The table lists density, formation energy and volume per atom for 10 crystals that contain lead, calculated with LDA in SIESTA 5.4.2. The mean atomic mass derives from the composition alone and was not part of the calculations.

| crystal | structure | density (g/cm³) | formation energy (eV/atom) | volume per atom (Å³) | mean atomic mass (u) |
|---|---|---|---|---|---|
| BaSrPb2O6 | Pmma | 8.0 | -2.0776 | 15.180 | 73.5 |
| AlPbS2F | P4/mmm | 6.2 | -1.6432 | 17.004 | 63.5 |
| SnPb2O3 | P2_1/m | 8.7 | -1.4001 | 18.590 | 96.9 |
| Zr2Pb2Te3Se3 | Amm2 | 6.5 | -0.6822 | 30.897 | 121.7 |
| PtPb2 | fluorite | 13.6 | -0.0956 | 24.834 | 203.2 |
| LiSiPb | P6_3/mmc | 6.6 | 0.0612 | 20.452 | 80.7 |
| Ge5Sn2Pb | P3m1 | 6.1 | 0.1131 | 27.603 | 101.0 |
| SiSnPbC | P3m1 | 7.8 | 0.3807 | 19.552 | 91.5 |
| SiSnPbC | R3m | 7.6 | 0.4807 | 19.998 | 91.5 |
| TaSnPbC | R3m | 10.5 | 0.5345 | 20.585 | 129.7 |

Across the table, the volume per atom ranges from 15.180 Å³ for BaSrPb2O6 to 30.897 Å³ for Zr2Pb2Te3Se3. Where the mean atomic mass is higher, the volume per atom is mostly larger as well. Against the trend, SnPb2O3, although its mean atomic mass (96.9 u) is higher than that of LiSiPb (80.7 u), has a volume per atom of 18.590 Å³, which is smaller than the 20.452 Å³ of LiSiPb. A further exception is PtPb2: its mean atomic mass is higher than that of Zr2Pb2Te3Se3 (203.2 u against 121.7 u), yet its volume per atom is smaller (24.834 Å³ against 30.897 Å³).